Results for gold-doped crystals that contain copper: substitution energy, distance to the site's neighbours and change in volume per atom

This table contains substitution energy, distance to the site's neighbours and change in volume per atom of 10 gold-doped crystals that contain copper, computed at the PET-OMat-S level with UPET 0.3.1.

```
crystal	crystal structure	defect	substitution energy (eV)	mean distance to neighbours (Å)	change in volume (%)
CuSbS2	Pnma	Au-doped, cell of 32 atoms	0.908	2.4947	1.7
Cu	hcp	Au-doped, cell of 36 atoms	-0.015	2.6237	1.7
Al3NiCu	P-3m1	Au-doped, cell of 30 atoms	-0.173	2.6862	1.9
Al3Cu2	P-3m1	Au-doped, cell of 30 atoms	-0.238	2.7205	1.9
Al3CoCu	P3m1	Au-doped, cell of 30 atoms	-0.201	2.6738	1.6
Al2CuAg	P4mm	Au-doped, cell of 32 atoms	-0.454	2.8279	-0.1
SmCu4Ag	F-43m	Au-doped, cell of 24 atoms	-0.614	3.0170	-0.2
Zr2Cu	I4/mmm	Au-doped, cell of 27 atoms	-0.814	3.0271	1.3
ZnCuS2	P3m1	Au-doped, +2% biaxial strain in the (0001) plane, cell of 36 atoms	0.713	2.4390	0.8
CuPt7	Fm-3m	Au-doped, cell of 32 atoms	0.522	2.8032	0.5
```

In general, the distance to the site's neighbours is smaller where the substitution energy is higher. An exception is seen for Au-doped CuPt7 and Au-doped Al3CoCu: Au-doped CuPt7 has the higher substitution energy of the two (0.522 eV against -0.201 eV), yet its distance to the site's neighbours is larger (2.8032 Å against 2.6738 Å). At the top of the range in substitution energy stands Au-doped CuSbS2 with 0.908 eV. At the bottom stands Au-doped Zr2Cu with -0.814 eV.

All defects are taken as neutral. Their energies refer to atoms exchanged with the pure elements.